Elastic constant C44 and isotopically pure lattice thermal conductivity at 300 K of crystals of space group I-4m2, calculated values

For 11 crystals of space group I-4m2, the elastic constant C44 and isotopically pure lattice thermal conductivity at 300 K were computed with PBEsol in the unnamed code. The table shows them.

```
crystal      C44 (GPa)  lattice thermal conductivity at 300 K, single isotopes (W/(m K))
MgHg4S5          24.26                                                              1.48
GaIn2Bi3         19.65                                                              3.05
GaIn2SbAs2       32.46                                                              7.87
GaIn2Sb3         29.56                                                              9.56
Ga3In2Sb5        32.10                                                             10.14
AlGa2In2Sb5      32.43                                                             10.93
AlGa2In2As5      43.96                                                             15.42
MgZn4S5          39.39                                                             18.04
GaIn2As2P        42.51                                                             21.85
AlGa4Sb5         38.80                                                             24.76
AlGa4P5          65.19                                                             48.67
```

- AlGa4P5 has the highest elastic constant C44 in the table (65.19 GPa). The lowest elastic constant C44 belongs to GaIn2Bi3 (19.65 GPa).
- On the whole, the isotopically pure lattice thermal conductivity at 300 K is higher where the elastic constant C44 is higher.
- AlGa2In2As5 and AlGa4Sb5 go against this. The elastic constant C44 of AlGa2In2As5 is higher (43.96 GPa against 38.80 GPa), but its isotopically pure lattice thermal conductivity at 300 K is lower (15.42 W/(m K) against 24.76 W/(m K)).
- For the 4 crystals that contain aluminium, the elastic constant C44 averages 45.09 GPa. The remaining crystals average 31.42 GPa.